Crystals that contain germanium: density of states near the Fermi level and volume per atom

Calculations with PBEsol in VASP give the density of states near the Fermi level and volume per atom of the 10 crystals that contain germanium listed in the table below. Unlike the other columns, the mean atomic mass is not calculated but follows from the formula alone.

| crystal | structure | DOS within 0.2 eV of the Fermi level (states/eV per atom) | mean atomic mass (u) | volume per atom (Å³) |
|---|---|---|---|---|
| TaNiGe2 | I4/mmm | 0.84 | 96.2 | 14.531 |
| WGe2 | I4/mmm | 0.28 | 109.7 | 14.932 |
| CoPtSiGe | P4mm | 0.55 | 88.7 | 13.422 |
| Ge2SnPb4C3 | P3m1 | 0.42 | 112.9 | 22.053 |
| WGeO5 | Amm2 | 0.12 | 48.1 | 12.436 |
| Ge2SnPb | R3m | 0.11 | 117.8 | 30.050 |
| BaGe2 | I4_1/amd | 0.37 | 94.2 | 27.305 |
| WSiGe | Fdd2 | 0.41 | 94.9 | 14.158 |
| NiPdGe | P4/nmm | 0.16 | 79.2 | 13.289 |
| NiIrGe2 | Pmn2_1 | 0.19 | 99.0 | 14.433 |

The largest volume per atom in the table belongs to Ge2SnPb (30.050 Å³), the smallest to WGeO5 (12.436 Å³). A higher mean atomic mass mostly goes together with a larger volume per atom in this table, although some crystals depart from this. The tendency does not hold for NiIrGe2 and BaGe2. Here the crystal with the higher mean atomic mass, NiIrGe2 (99.0 u against 94.2 u), has the smaller volume per atom: 14.433 Å³ against 27.305 Å³. In mean atomic mass, BaGe2 and WSiGe are almost alike, at 94.2 u and 94.9 u. In volume per atom they are not: BaGe2 has 27.305 Å³, WSiGe has 14.158 Å³.